# Surface energy and mean nearest-neighbour distance for a set of films with (001) faces

For 10 films with (001) faces, we calculated the surface energy and mean nearest-neighbour distance with SevenNet-l3i5, using SevenNet. The results are collected in the table below.

```
crystal       crystal structure    film  surface energy (J/m²)  mean nearest-neighbour distance (Å)
Hf2NbN3(001)               Immm   4.7 Å                  2.630                                 2.20
HfO2(001)                P2_1/c  10.6 Å                  1.324                                 2.00
Pd4S(001)               P-42_1c   8.3 Å                  1.038                                 2.28
Hf3CN2(001)                Immm   9.6 Å                  1.891                                 2.21
YAs(001)              rock salt   5.7 Å                  0.639                                 2.84
MnP(001)                   Pnma   5.9 Å                  1.614                                 2.20
LuS(001)              rock salt  15.9 Å                  0.521                                 2.64
RuSi(001)                 P2_13   4.7 Å                  1.859                                 2.44
Sn(001)                  P6/mmm   9.7 Å                  0.215                                 3.08
CrTe(001)             rock salt   8.6 Å                  0.478                                 2.78
```

As a rule, the surface energy tends to be lower where the mean nearest-neighbour distance is larger. An example that does not fit is Hf3CN2(001), whose mean nearest-neighbour distance (2.21 Å) is larger than that of HfO2(001) (2.00 Å), although its surface energy (1.891 J/m²) is higher than that of HfO2(001) (1.324 J/m²).